The table below lists the maximum shift of a host atom and outward shift of the neighbours of 13 point defects in crystals that contain germanium. All values were calculated with GFN1-xTB in tblite.

| crystal | crystal structure | defect | max. shift of a host atom (Å) | mean outward shift of neighbours (Å) |
|---|---|---|---|---|
| GeSn | Pmma | Ge vacancy, cell of 31 atoms | 1.05 | -0.644 |
| Ge2Sn | P3m1 | Ge-on-Sn antisite (site 2 of 2), cell of 24 atoms | 0.18 | -0.143 |
| SiGe5Sn2 | R3m | Ge-on-Sn antisite (next to 4 Ge), cell of 32 atoms | 0.17 | -0.135 |
| SiGe15 | Pm | Ge vacancy (site 14 of 15), cell of 31 atoms | 0.12 | -0.102 |
| Ge | P6_3/mmc | Ge vacancy (site 1 of 2), cell of 31 atoms | 0.11 | -0.100 |
| SiGe7 | Amm2 | Si vacancy, cell of 31 atoms | 0.11 | -0.098 |
| Ge7Sn | Pmn2_1 | Ge vacancy (site 6 of 7), cell of 31 atoms | 0.21 | -0.073 |
| Si2GeSn | P3m1 | Si-on-Ge antisite, cell of 36 atoms | 0.06 | -0.048 |
| Si5Ge5Sn2 | P3m1 | Si-on-Ge antisite (site 2 of 5), cell of 36 atoms | 0.05 | -0.032 |
| Si2Ge3Sn | P3m1 | Si-on-Ge antisite (next to 4 Ge), cell of 24 atoms | 0.04 | -0.030 |
| SiGe5 | R3 | Si-on-Ge antisite (site 5 of 6), cell of 24 atoms | 0.04 | -0.024 |
| SiGe | Pmc2_1 | Ge-on-Si antisite (next to 3 Ge and 1 Si), cell of 24 atoms | 0.04 | 0.033 |
| SiGe2Sn | Cm | Sn-on-Ge antisite (site 2 of 4), cell of 32 atoms | 0.17 | 0.162 |

It can be seen that maximum shift of a host atom and outward shift of the neighbours mostly run in opposite directions: the crystals with a larger maximum shift of a host atom usually have a smaller outward shift of the neighbours. An exception to this tendency is formed by the Sn-on-Ge antisite in SiGe2Sn and the Si-on-Ge antisite in Si2GeSn. The maximum shift of a host atom of the Sn-on-Ge antisite in SiGe2Sn is larger (0.17 Å against 0.06 Å), yet its outward shift of the neighbours (0.162 Å) is larger than that of the Si-on-Ge antisite in Si2GeSn (-0.048 Å). If only the 9 crystals that contain silicon are considered, a mean maximum shift of a host atom of 0.09 Å is obtained, compared with 0.39 Å for the remaining crystals.